Here are 9 point defects in crystals that contain germanium with their change in volume per atom, substitution energy and distance to the site's neighbours. Every value was computed with SevenNet-l3i5, and the runs were done in SevenNet 0.13.0.

| crystal | crystal structure | defect | change in volume (%) | substitution energy (eV) | mean distance to neighbours (Å) |
|---|---|---|---|---|---|
| Si3Ge2C | I-4m2 | P-doped, cell of 30 atoms | 3.62 | -1.708 | 2.41 |
| Si2GeN4 | Imma | O-doped, cell of 28 atoms | 0.63 | -1.294 | 2.01 |
| ZnGeAs2 | I-42d | Al-doped, cell of 32 atoms | 0.33 | -0.356 | 2.49 |
| GeSn3O8 | Pmmm | F-doped, cell of 24 atoms | 3.71 | -0.316 | 2.20 |
| GeSe2 | I-42d | S-doped, cell of 48 atoms | -0.49 | -0.051 | 2.27 |
| Si7Ge | Amm2 | As-doped, cell of 32 atoms | -0.05 | 0.442 | 2.46 |
| SiGe3 | R3m | In-doped, cell of 28 atoms | 1.65 | 0.554 | 2.63 |
| GeO2 | P3_121 | F-doped, cell of 27 atoms | 2.01 | 0.591 | 1.96 |
| MgZnGe2O6 | R3 | Cd-doped, cell of 40 atoms | 2.42 | 3.904 | 2.28 |

Sorting by change in volume per atom leaves the substitution energy without a clear pattern. Among these crystals, Cd-doped MgZnGe2O6 has the highest substitution energy, at 3.904 eV, while P-doped Si3Ge2C has the lowest substitution energy, at -1.708 eV. The mean substitution energy is 1.393 eV among the 3 crystals that contain oxygen and -0.402 eV among the rest. Defect energies are for neutral defects, with atoms exchanged with the pure elements.